The following table contains calculated values of the minimum direct gaps for 9 crystals that contain selenium. The calculations were performed in VASP 6.6.1 with LDA. The crystal structures used here had previously been relaxed with PBE+D3(BJ). The values of mean atomic mass were taken from the formulas and are not outputs of the calculations.

```
crystal             minimum direct gap (eV)  mean atomic mass (u)
WSeS (P6_3mc)                          1.71                  98.3
Hf3SeS5 (P31m)                         1.33                  86.1
ZrSnSeS3 (P3m1)                        1.18                  64.2
Al8Te3Se3S2 (P3m1)                     1.07                  56.2
Mo4Se7S (Pm)                           1.03                  80.7
Sn3Se2S4 (P-1)                         0.97                  71.4
HfSn2Se2S4 (Cm)                        0.81                  78.0
HfSeS (P2/m)                           0.53                  96.5
Ga8Te3Se3S2 (P3m1)                     0.15                  77.6
```

At 1.71 eV, the minimum direct gap of WSeS is the largest in this set. That of Ga8Te3Se3S2, at 0.15 eV, is the smallest. No clear relation between mean atomic mass and minimum direct gap is apparent in this table. A close match in mean atomic mass does not imply a close match in minimum direct gap. The mean atomic mass of HfSn2Se2S4 is 78.0 u and that of Ga8Te3Se3S2 is 77.6 u, while the corresponding minimum direct gaps are 0.81 eV and 0.15 eV.